VASP 6.6.1 was used with PBE+D3(BJ) to calculate the bulk modulus, lattice parameter a and formation energy of 7 crystals of space group P-3m1 that contain tellurium. The table gives the results.

```
crystal	bulk modulus (GPa)	a (Å)	formation energy (eV/atom)
BiTe	41.01	4.425	-0.1980
SnBi2Sb2Te7	41.21	4.352	-0.2019
PtSnTe4	60.14	4.117	-0.2734
GaInTeSe	27.47	4.041	-0.3349
HfTiTe4	36.51	3.789	-0.7488
Mo2TeSe3	53.96	3.331	-0.5569
ReTeSe	43.36	3.330	0.0705
```

For PtSnTe4, the bulk modulus is 60.14 GPa. No other crystal here reaches that. At the other end stands GaInTeSe, with 27.47 GPa. The table shows no clear relation between the bulk modulus and the formation energy.